## Calculated longitudinal speed of sound, mean nearest-neighbour distance and density of crystals that contain sodium

For 12 crystals that contain sodium, I calculated the longitudinal speed of sound, mean nearest-neighbour distance and density with PET-OMAD-S, using UPET. The values are collected below.

```
crystal              longitudinal speed of sound (km/s)  mean nearest-neighbour distance (Å)  density (g/cm³)
NaNbSe2 (P6_3/mmc)                                 4.52                                2.684              5.7
K3NaMg4Sb4 (I4mm)                                  3.57                                3.106              3.3
Na8Se3O (Pm-3m)                                    4.11                                2.680              2.7
NaSc2CuTe4 (P4/mmm)                                3.97                                2.886              5.8
NaSc2AgTe4 (P4/mmm)                                3.87                                2.916              5.9
NaNO3 (R-3c)                                       4.64                                1.485              2.3
NaLiSiH6 (F-43m)                                   7.13                                1.739              1.2
Na3LiBr4 (Pm-3m)                                   3.46                                2.913              3.3
Na2Mg3P2S (P4/mmm)                                 6.26                                2.614              2.3
NaCaI3 (Pnma)                                      1.94                                3.065              3.9
K2NaInF6 (Fm-3m)                                   4.48                                2.282              3.4
Rb3NaBr4 (Pm-3m)                                   2.78                                3.345              3.3
```

On the whole, the longitudinal speed of sound runs against the mean nearest-neighbour distance: where the mean nearest-neighbour distance is larger, the longitudinal speed of sound is usually lower. An exception is NaNbSe2: its mean nearest-neighbour distance (2.684 Å) is larger than that of Na8Se3O (2.680 Å), yet its longitudinal speed of sound (4.52 km/s) is higher than that of Na8Se3O (4.11 km/s). NaCaI3 shows the lowest longitudinal speed of sound (1.94 km/s), and NaLiSiH6 the highest (7.13 km/s).